### The density and mean nearest-neighbour distance of crystals that contain aluminium

The table below lists the density and mean nearest-neighbour distance of 12 crystals that contain aluminium, calculated with MACE-MPA-0 in MACE. Only the mean atomic mass stands apart from the calculated values, because it is determined by the formula.

| crystal | mean atomic mass (u) | density (g/cm³) | mean nearest-neighbour distance (Å) |
|---|---|---|---|
| AlB3Sb2N2 (P3m1) | 41.4 | 5.2 | 1.795 |
| ScAlGa2O6 (P-6m2) | 30.7 | 4.7 | 1.971 |
| AlIn3N4 (Pm) | 53.4 | 6.1 | 2.041 |
| AlB2P3 (I-4m2) | 23.6 | 2.8 | 2.049 |
| Al2Fe3Mo3C2 (P-4m2) | 53.3 | 7.2 | 2.106 |
| V4AlC3 (P6_3/mmc) | 33.3 | 5.3 | 2.115 |
| AlSiP3 (Pnma) | 29.6 | 2.7 | 2.271 |
| TiTaAlC (P-3m1) | 67.0 | 7.9 | 2.318 |
| Al2InAsP2 (Cm) | 50.9 | 3.6 | 2.431 |
| Ti2NbAl5Co4 (Pm) | 46.6 | 5.6 | 2.555 |
| MgAlRh2 (Heusler) | 64.3 | 7.5 | 2.648 |
| MgAl (Pmma) | 25.6 | 2.2 | 2.948 |

The mean atomic mass does not appear to follow the mean nearest-neighbour distance in any clear way across this table. The crystals AlIn3N4 and AlB2P3 have nearly the same mean nearest-neighbour distance, 2.041 Å and 2.049 Å, yet their mean atomic mass differs clearly, at 53.4 u for AlIn3N4 and 23.6 u for AlB2P3. In the table, MgAl has the largest mean nearest-neighbour distance and AlB3Sb2N2 the smallest, with values of 2.948 Å and 1.795 Å respectively.